**Crystals that contain hafnium, computed mean nearest-neighbour distance and minimum direct gap**

For 8 crystals that contain hafnium, the mean nearest-neighbour distance and minimum direct gap were calculated with r2SCAN using VASP 6.6.1. The results are collected in the following table.

| crystal | mean nearest-neighbour distance (Å) | minimum direct gap (eV) |
|---|---|---|
| ZrHfSe4 (Cmmm) | 2.633 | 0.27 |
| HfSnPb2O6 (Fm-3m) | 2.216 | 3.10 |
| Sr2ZrHfO6 (P2_1/c) | 2.173 | 4.43 |
| Sr2HfTiO6 (C2/m) | 2.095 | 3.16 |
| Zr3HfO8 (C222) | 2.065 | 4.59 |
| HfSi2C3 (P3m1) | 1.928 | 0.85 |
| HfSi4C5 (R3m) | 1.911 | 1.43 |
| HfSi3Ge2N8 (C2) | 1.765 | 2.56 |

Zr3HfO8 shows the largest minimum direct gap, 4.59 eV, whereas ZrHfSe4 shows the smallest, 0.27 eV. For these crystals, knowing the mean nearest-neighbour distance gives little indication of the minimum direct gap. The 4 crystals that contain oxygen have a mean minimum direct gap of 3.82 eV, the remaining ones a mean of 1.28 eV.